Overview of the density and volume per atom of crystals that contain chlorine

I computed the density and volume per atom of 12 crystals that contain chlorine at the SevenNet-l3i5+D3(BJ) level with SevenNet, and the table below summarizes the values. Unlike the other columns, the mean atomic mass was not calculated but obtained from the formula.

```
crystal        structure  mean atomic mass (u)  density (g/cm³)  volume per atom (Å³)
CuH12C4N20Cl2       P4nc                  12.2            2.027                  9.97
CuHClF               R3m                  29.8            2.762                 17.89
SrClF             P4/nmm                  47.4            3.975                 19.78
CuBiSCl2            Cmcm                  75.1            5.923                 21.05
Na3LiICl3            R3m                  38.6            2.813                 22.81
Rb2KAsCl3F3         Fmm2                  44.8            2.965                 25.11
BiSCl               Pnma                  92.2            6.027                 25.39
LiBiCl4             C2/m                  59.6            3.880                 25.52
CuTe2Cl           P2_1/c                  88.5            5.719                 25.71
RbLiBrCl             R3m                  51.9            3.261                 26.45
CdBrCl              Pmm2                  75.9            4.076                 30.93
CsSrCl3             Cmcm                  65.4            3.200                 33.92
```

Of the crystals in the table, CsSrCl3 has the largest volume per atom (33.92 Å³) and CuH12C4N20Cl2 the smallest (9.97 Å³). Crystals with a larger volume per atom tend to have a higher mean atomic mass as well, although the trend is not without exceptions. The tendency does not hold for CsSrCl3 and BiSCl. The volume per atom of CsSrCl3 is larger (33.92 Å³, against 25.39 Å³ for BiSCl). Its mean atomic mass is lower (65.4 u, against 92.2 u). BiSCl and LiBiCl4 have nearly the same volume per atom (25.39 Å³ and 25.52 Å³), but clearly different mean atomic masses (92.2 u and 59.6 u).